Calculated volume per atom, Fermi velocity and formation energy of crystals of space group R-3m that contain palladium

Below you will find 6 crystals of space group R-3m that contain palladium, together with their volume per atom, Fermi velocity and formation energy. These numbers were calculated using GPAW 26.7.0 and PBE.

```json
[
  {"crystal": "TiPd", "volume per atom (Å³)": 15.92, "mean Fermi velocity (×10⁵ m/s)": 3.038, "formation energy (eV/atom)": -0.36},
  {"crystal": "AuPd", "volume per atom (Å³)": 16.75, "mean Fermi velocity (×10⁵ m/s)": 4.966, "formation energy (eV/atom)": -0.05},
  {"crystal": "PdPt", "volume per atom (Å³)": 15.39, "mean Fermi velocity (×10⁵ m/s)": 3.305, "formation energy (eV/atom)": -0.03},
  {"crystal": "FePd", "volume per atom (Å³)": 13.96, "mean Fermi velocity (×10⁵ m/s)": 3.674, "formation energy (eV/atom)": 0.01},
  {"crystal": "NiPd", "volume per atom (Å³)": 13.35, "mean Fermi velocity (×10⁵ m/s)": 2.833, "formation energy (eV/atom)": 0.07},
  {"crystal": "CoPd", "volume per atom (Å³)": 13.40, "mean Fermi velocity (×10⁵ m/s)": 3.438, "formation energy (eV/atom)": 0.10}
]
```

The volume per atom ranges from 13.35 Å³ for NiPd up to 16.75 Å³ for AuPd. The volume per atom and the formation energy tend to move in opposite directions in this table, although not without exception. Not every pair follows this. The formation energy of AuPd (−0.05 eV/atom) is higher than that of TiPd (−0.36 eV/atom), even though AuPd has a larger volume per atom, 16.75 Å³ against 15.92 Å³.